# Crystals that contain selenium: calculated volume per atom and density

For 8 crystals that contain selenium, the volume per atom and density listed here were calculated with PBE, using VASP.

| crystal | structure | volume per atom (Å³) | density (g/cm³) |
|---|---|---|---|
| Cu3Se | Cu3Au type | 13.8 | 8.1 |
| GaSeS2 | P-4m2 | 22.6 | 3.9 |
| Sn2Te3Se | P-6m2 | 29.0 | 6.7 |
| As4Se | P-43m | 29.4 | 4.3 |
| ZnSe | P4/mmm | 32.1 | 3.7 |
| MgCd2TeSe2 | P4/mmm | 32.4 | 4.6 |
| HoNbSe3 | P4/mmm | 33.9 | 4.9 |
| Cd2Se3 | P4/mmm | 34.4 | 4.5 |

Between ZnSe and Cu3Se lies the full spread in density, from 3.7 g/cm³ to 8.1 g/cm³. Across these crystals, the volume per atom does not follow the density in any evident way. The relation used here is simple: density is the mean atomic mass divided by the volume per atom, converted from u per Å³ to g/cm³ by a factor of 1.6605.